Volumes per atom for a set of crystals that contain tellurium

The table lists the volumes per atom of 9 crystals that contain tellurium, calculated with SevenNet-l3i5 in SevenNet. Unlike the other columns, the mean atomic mass was not calculated but taken from the formula.

| crystal | structure | mean atomic mass (u) | volume per atom (Å³) |
|---|---|---|---|
| Ca2ZrTeO6 | C2/m | 39.5 | 13.908 |
| Mg3TeC | Pm-3m | 42.5 | 18.178 |
| TaTeF2 | P4/mmm | 86.6 | 22.879 |
| Zn3Cd2Te2S3 | R3m | 77.2 | 26.265 |
| ZnHg2Te2Se | I-4m2 | 133.5 | 32.289 |
| HgTe | P3_121 | 164.1 | 33.205 |
| AlCdBiTe | R3m | 119.0 | 34.932 |
| HgCdTe2 | P-4m2 | 142.1 | 36.692 |
| ZnPbTe2 | P3m1 | 131.9 | 37.049 |

The volume per atom is largest for ZnPbTe2 and smallest for Ca2ZrTeO6. On the whole, the mean atomic mass and the volume per atom rise together, with a higher mean atomic mass mostly matching a larger volume per atom. The tendency does not hold for HgTe and ZnPbTe2. Although HgTe has a higher mean atomic mass, 164.1 u compared with 131.9 u, its volume per atom of 33.205 Å³ is smaller than the 37.049 Å³ of ZnPbTe2. The 3 crystals that contain mercury have a mean volume per atom of 34.062 Å³, compared with 25.535 Å³ for the others.